**Crystals that contain platinum compared by volume per atom and density**

For 13 crystals that contain platinum, we calculated the volume per atom and density with EAM, using LAMMPS. The results are collected in the table that follows. Unlike the other columns, the mean atomic mass requires no calculation of the crystal. The formula alone fixes it.

```
crystal            volume per atom (Å³)  density (g/cm³)  mean atomic mass (u)
TiAlCuPt (F-43m)                 15.088            9.175                  83.4
Fe3Co2Ni6Pt (Pm)                 11.236           10.255                  69.4
Co2Ni4Pt (R-3m)                  11.570           11.230                  78.2
Fe2Co2NiPt (Amm2)                11.508           11.623                  80.6
CoNi2Pd4Pt (R3m)                 13.602           12.164                  99.6
NiCuAgPt (Pmmm)                  13.446           13.128                 106.3
NiCu2Pt (F-43m)                  11.838           13.356                  95.2
Ag2Au2Pt (P2/m)                  16.294           16.403                 161.0
NiPt (Imm2)                      12.648           16.659                 126.9
NiPt (CsCl type)                 12.317           17.107                 126.9
Au3Pt3Mo2 (P4mm)                 16.410           17.305                 171.0
CoPt2 (I4/mmm)                   13.601           18.277                 149.7
AuPt3 (I4/mmm)                   15.457           21.008                 195.6
```

Of all the crystals in the table, Au3Pt3Mo2 has the largest volume per atom, at 16.410 Å³, and Fe3Co2Ni6Pt has the smallest, at 11.236 Å³. As a rule of thumb, the mean atomic mass follows the volume per atom here. A crystal whose volume per atom is larger mostly has a mean atomic mass that is higher. One exception is TiAlCuPt. Its volume per atom of 15.088 Å³ is larger than the 12.317 Å³ of NiPt (CsCl type), but its mean atomic mass, at 83.4 u, is lower than that of NiPt (CsCl type), at 126.9 u. On average, the volume per atom is 16.054 Å³ for the 3 crystals that contain gold and 12.685 Å³ for the remaining ones.